The following entries cover 12 crystals that contain antimony. Their band gap, shear modulus, elastic constant C44 and Poisson's ratio are calculated values, obtained with PBE in CP2K 2026.2.

```
crystal	structure	band gap (eV)	shear modulus (GPa)	C44 (GPa)	Poisson's ratio
Al2GaSbP2	P3m1	0.00	38	34.81	0.25
GaIn2Sb2P	P3m1	0.00	24	22.27	0.27
Sr4Sb2O	I4/mmm	1.01	28	24.91	0.22
B2SbAs	P-4m2	0.88	100	116.19	0.15
Al2InSb3	P3m1	0.43	26	22.81	0.26
B2SbP	P-4m2	0.65	113	127.77	0.15
MnIrSb	half-Heusler	0.00	42	45.21	0.35
InSbAsN	P3m1	0.00	19	22.29	0.36
AlTlSb2	P-4m2	0.00	19	25.01	0.28
Ga4SbAs2P	I-42m	0.16	39	49.24	0.23
InAlSb2	P-4m2	0.25	24	30.46	0.26
NbRuSb	half-Heusler	0.34	65	63.13	0.33
```

A higher shear modulus generally goes with a higher elastic constant C44 in this table, with some exceptions. One exception is GaIn2Sb2P: its shear modulus of 24 GPa is higher than the 19 GPa of AlTlSb2, but its elastic constant C44, 22.27 GPa, is lower than that of AlTlSb2, 25.01 GPa. Averaged over the 4 crystals that contain indium, the elastic constant C44 is 24.46 GPa. The remaining crystals average 60.78 GPa. The elastic constant C44 is highest for B2SbP and lowest for GaIn2Sb2P, the two values being 127.77 GPa and 22.27 GPa.